For 6 crystals of space group P4mm, the density, volume per atom, density of states near the Fermi level and lattice parameter c given here were computed at the r2SCAN-L level using VASP 6.6.1.

| crystal | density (g/cm³) | volume per atom (Å³) | DOS within 0.2 eV of the Fermi level (states/eV per atom) | c (Å) |
|---|---|---|---|---|
| Al3NiCuPt | 8.398 | 13.13 | 0.3 | 8.83 |
| Al3NiCuIr | 8.563 | 12.78 | 0.2 | 8.76 |
| Ni2Pd2SiGe | 8.974 | 13.29 | 0.2 | 6.18 |
| Al3NiPtRu | 9.103 | 13.25 | 0.3 | 8.59 |
| Al3NiIrRu | 9.255 | 12.95 | 0.3 | 8.68 |
| Ni2Pt2SiGe | 12.584 | 13.38 | 0.1 | 6.13 |

The volume per atom is largest for Ni2Pt2SiGe and smallest for Al3NiCuIr, with values of 13.38 Å³ and 12.78 Å³ respectively. Crystals with a larger lattice parameter c tend to have a smaller volume per atom, although the trend is not without exceptions. Al3NiCuPt and Al3NiCuIr run counter to this tendency. Al3NiCuPt has the larger lattice parameter c of the two, 8.83 Å against 8.76 Å, but a larger volume per atom, 13.13 Å³ against 12.78 Å³. The 3 crystals that contain platinum have a mean volume per atom of 13.25 Å³, compared with 13.01 Å³ for the others.

Whether all of these crystals can actually be made is not shown by such calculations, and some are known only on paper.